### Maximum shift of a host atom and outward shift of the neighbours of point defects in crystals that contain selenium: calculated values

This table contains 11 point defects in crystals that contain selenium. Their maximum shift of a host atom and outward shift of the neighbours were computed in MACE 0.3.16 with MACE-MPA-0.

| crystal | crystal structure | defect | max. shift of a host atom (Å) | mean outward shift of neighbours (Å) |
|---|---|---|---|---|
| Bi2SeO2 | I4/mmm | O vacancy, cell of 24 atoms | 0.228 | 0.23 |
| Y2Se3 | – | Se vacancy (6-fold site), sheet, cell of 34 atoms | 0.134 | 0.12 |
| Bi2Sb2Te5Se | – | Bi-on-Sb antisite, sheet, cell of 20 atoms | 0.095 | 0.06 |
| Ga5CuSe8 | P-42m | Cu-on-Ga antisite (site 2 of 2), cell of 28 atoms | 0.082 | -0.03 |
| LiMn2Se4 | spinel | Li vacancy, cell of 27 atoms | 0.050 | -0.04 |
| Cd2SeS | P3m1 | Cd vacancy (next to 4 S), cell of 31 atoms | 0.175 | -0.09 |
| Zn3TeSeS | P3m1 | Zn vacancy (next to 3 Se and 1 Te), +0.75% biaxial strain in the (0001) plane, cell of 23 atoms | 0.262 | -0.13 |
| InAgSe2 | I-42d | Ag vacancy, cell of 31 atoms | 0.167 | -0.16 |
| Cd5SeS4 | R3m | Cd vacancy (site 5 of 5), cell of 29 atoms | 0.279 | -0.24 |
| Cd5Se2S3 | R3m | S vacancy (site 1 of 3), cell of 29 atoms | 0.749 | -0.27 |
| InCuSiSe4 | I-4 | Si vacancy, cell of 34 atoms | 0.862 | -0.48 |

- The smallest outward shift of the neighbours was calculated for the Si vacancy in InCuSiSe4 and the largest for the O vacancy in Bi2SeO2, with values of -0.48 Å and 0.23 Å respectively.
- Where the maximum shift of a host atom is larger, the outward shift of the neighbours is mostly smaller.
- One exception is given by the O vacancy in Bi2SeO2, whose maximum shift of a host atom (0.228 Å) is larger than that of the Li vacancy in LiMn2Se4 (0.050 Å) while its outward shift of the neighbours (0.23 Å) is larger than that of the Li vacancy in LiMn2Se4 (-0.04 Å).